The effective electron mass, effective hole mass and band gap of crystals of space group C2 from calculation

The table lists the effective electron mass, effective hole mass and band gap of 12 crystals of space group C2, calculated with LAK in VASP. The geometries were taken from an earlier relaxation with PBE.

| crystal | electron mass (mₑ) | hole mass (mₑ) | band gap (eV) |
|---|---|---|---|
| Li2TaNbO6 | 2.5 | 1.6 | 4.330 |
| SiGe3S8 | 0.7 | 0.9 | 2.199 |
| SiGe2SnO8 | 0.5 | 3.7 | 3.486 |
| Ge3Pb2C5 | 0.1 | 0.3 | 1.358 |
| ScInN2 | 0.2 | 0.8 | 2.022 |
| TiSiO4 | 2.3 | 1.6 | 4.158 |
| NaLiB2O4 | 0.6 | 3.1 | 7.554 |
| TeSe5 | 0.2 | 0.4 | 1.020 |
| Lu2TaNbO8 | 3.1 | 1.8 | 4.148 |
| LaB3O6 | 0.8 | 3.2 | 5.352 |
| Si3Pb2C5 | 0.3 | 0.6 | 2.188 |
| MgHfSi2O7 | 0.6 | 2.7 | 5.529 |

Across the table, the effective hole mass and the band gap mostly increased together. One deviation concerned SiGe2SnO8 and Li2TaNbO6. Although SiGe2SnO8 had the larger effective hole mass, with 3.7 mₑ against 1.6 mₑ, its band gap (3.486 eV) was smaller than that of Li2TaNbO6 (4.330 eV). The mean band gap was 4.937 eV among the 7 crystals that contain oxygen and 1.757 eV among the others.

Whether every crystal considered here can be synthesised was not addressed by these calculations, and some of them are known only in theory.